# Calculated volume per atom and density of crystals that contain lead

Calculations with PBE in the unnamed code give the volume per atom and density of the 8 crystals that contain lead listed in the table below. The mean atomic mass in the table is not a result of the calculations. It follows directly from the formula.

\begin{tabular}{lrrrr}
\hline
crystal & structure & volume per atom (Å³) & density (g/cm³) & mean atomic mass (u) \\
\hline
ScPb2 & P6/mmm & 28.2 & 9.0 & 153.12 \\
ScPb2 & I4/mmm & 27.1 & 9.4 & 153.12 \\
PbSe & Fmm2 & 58.5 & 4.1 & 143.09 \\
PbS & P3\_212 & 30.4 & 6.5 & 119.63 \\
CsPbSe3 & P6\_3/mmc & 32.3 & 5.9 & 115.40 \\
SnPb2O3 & P-6m2 & 31.4 & 5.1 & 96.85 \\
ZrPb2O4 & Cmce & 16.2 & 8.4 & 81.37 \\
K4CuPb & F-43m & 42.2 & 2.8 & 71.19 \\
\hline
\end{tabular}

Of all the crystals in the table, ScPb2 (I4/mmm) has the highest density, 9.4 g/cm³, and K4CuPb the lowest, 2.8 g/cm³. Crystals with a larger volume per atom tend to have a lower density, though the rule is not without exceptions. One departure from the rule is found in ScPb2 (P6/mmm), whose volume per atom of 28.2 Å³ is larger than the 16.2 Å³ of ZrPb2O4, while its density of 9.0 g/cm³ is higher than the 8.4 g/cm³ of ZrPb2O4. The higher density of ScPb2 (P6/mmm) compared with ZrPb2O4 comes from the mass of its atoms. They average 153.12 u, against 81.37 u for ZrPb2O4, and this outweighs the larger volume per atom of ScPb2 (P6/mmm), since density is mean atomic mass over volume per atom.